## Computed density of states near the Fermi level, work function and maximum atomic spin moment for films with (001) faces

The data set covers 7 films with (001) faces. For each of them it gives the density of states near the Fermi level, work function and maximum atomic spin moment, calculated with r2SCAN using VASP 6.6.1. For the crystal structures, a prior relaxation with PBEsol was used.

| crystal | crystal structure | film | DOS within 0.2 eV of the Fermi level (states/eV per atom) | work function (eV) | max. spin moment of an atom (μB) |
|---|---|---|---|---|---|
| MnAu2(001) | I4/mmm | 8.7 Å | 0.375 | 4.7 | 4.22 |
| Cr3Se4(001) | C2/m | 16.8 Å | 0.262 | 5.0 | 3.66 |
| Co2PtIr(001) | – | 9 Å, Ir at the surface | 0.922 | 5.1 | 2.15 |
| CoPt(001) | P2/m | 12.9 Å | 0.876 | 5.3 | 2.10 |
| CoCu(001) | – | 7 Å, Co at the surface | 0.872 | 4.5 | 1.98 |
| Co3Ni2(001) | C2/m | 3.9 Å | 1.152 | 4.3 | 1.94 |
| VO2(001) | rutile | 7.0 Å | 0.335 | 5.1 | 0.99 |

As far as this table goes, density of states near the Fermi level does not follow work function in any clear way.